Table of lattice parameter c, formation energy and mean nearest-neighbour distance for crystals of the NiAs type that contain sulfur

The table lists the lattice parameter c, formation energy and mean nearest-neighbour distance of 8 crystals of the NiAs type that contain sulfur. All values were calculated with SevenNet-0 in SevenNet.

```
crystal,c (Å),formation energy (eV/atom),mean nearest-neighbour distance (Å)
CoS,5.1716,-0.3100,2.32
NiS,5.1999,-0.2681,2.37
VS,6.1418,-0.8686,2.39
TiS,6.4307,-1.4427,2.48
NbS,6.7038,-0.8979,2.54
TaS,6.7508,-0.7309,2.52
ZrS,7.0490,-1.4552,2.65
SbS,7.7773,0.0454,2.88
```

At the top of the range in mean nearest-neighbour distance stands SbS, with 2.88 Å. At the bottom stands CoS, with 2.32 Å. Most crystals with a larger lattice parameter c also have a larger mean nearest-neighbour distance. The rule is not strict. TaS does not fit the pattern when set beside NbS. Its lattice parameter c is larger (6.7508 Å against 6.7038 Å). Its mean nearest-neighbour distance is smaller (2.52 Å against 2.54 Å).